Below you will find 6 crystals of space group I-42d. Their minimum direct gaps were calculated with PBEsol, and SIESTA was the program used. As a preparation step, all crystal structures were relaxed with HSE06. Unlike the other columns, the mean atomic mass comes from the formula alone, not from the calculations.

```
crystal,minimum direct gap (eV),mean atomic mass (u)
AgInTe2,0.16,119
GaCuTe2,0.34,97
AlAgSe2,1.36,73
MgZnSe2,2.00,62
CuBSe2,1.67,58
ZnCN2,4.13,26
```

One trend stands out: when the minimum direct gap is larger, the mean atomic mass is in most cases lower. Exceptions do occur, such as MgZnSe2 compared with CuBSe2. With 2.00 eV against 1.67 eV, MgZnSe2 has the larger minimum direct gap, but its mean atomic mass (62 u) is higher than that of CuBSe2 (58 u). The largest minimum direct gap belongs to ZnCN2, at 4.13 eV. At the other end sits AgInTe2, whose minimum direct gap of 0.16 eV is the smallest in the table.